## Calculated estimated Vickers hardness and Poisson's ratio of crystals of space group P3m1 that contain nitrogen

For 15 crystals of space group P3m1 that contain nitrogen, the estimated Vickers hardness and Poisson's ratio were calculated in the unnamed plane-wave code with PBEsol. The results are tabulated here.

| crystal | estimated Vickers hardness (GPa) | Poisson's ratio |
|---|---|---|
| Al3AsPN | 5.9 | 0.318 |
| Ga3AsPN | 6.7 | 0.290 |
| Ga3AlN4 | 16.5 | 0.260 |
| AlGaPN | 7.7 | 0.299 |
| Al5GaP3N3 | 8.7 | 0.289 |
| In3AsPN | 4.0 | 0.335 |
| AlB5N6 | 39.4 | 0.188 |
| AlIn3As3N | 4.2 | 0.321 |
| AlIn5N6 | 8.7 | 0.322 |
| GaIn3N4 | 9.0 | 0.318 |
| Al5GaN6 | 17.6 | 0.255 |
| Ga3InAs2N2 | 5.6 | 0.314 |
| Ga2In4As3N3 | 4.0 | 0.353 |
| AlGa2As2N | 5.8 | 0.309 |
| B3AsPN | 16.4 | 0.251 |

Where the Poisson's ratio is higher, the estimated Vickers hardness is usually lower. One case against the trend: for AlIn5N6 the Poisson's ratio is 0.322 and the estimated Vickers hardness is 8.7 GPa, for AlGa2As2N the Poisson's ratio is 0.309 and the estimated Vickers hardness is 5.8 GPa. The higher Poisson's ratio here comes with the higher estimated Vickers hardness. Likewise, GaIn3N4 has a higher Poisson's ratio than Ga3AsPN (0.318, 0.290), and still its estimated Vickers hardness of 9.0 GPa is higher than the 6.7 GPa found for Ga3AsPN. Range of the Poisson's ratio: from 0.188 for AlB5N6 to 0.353 for Ga2In4As3N3.